In the table, 10 crystals that contain nitrogen are given with their Poisson's ratio and elastic constant C12, which were obtained from PBE calculations in VASP.

```
crystal   structure  Poisson's ratio  C12 (GPa)
Li2ZrN2       P-3m1            0.167      65.92
Sc3AlN4        R-3m            0.218     117.55
YScN2      I4_1/amd            0.222      88.17
Y2ScAlN4        R3m            0.263     125.60
TaWMoN3          R3            0.277     184.33
TiNb2N3      I4/mmm            0.277     270.06
Li2PbAsN     P4/mmm            0.291      47.97
MgSnN2          R3m            0.294      80.99
Al2AsN         P3m1            0.306      74.49
TlCo3N        Pm-3m            0.310     132.21
```

Between Poisson's ratio and elastic constant C12, no clear connection can be made out for these crystals. The mean Poisson's ratio is 0.234 for the 3 crystals that contain scandium and 0.275 for all others.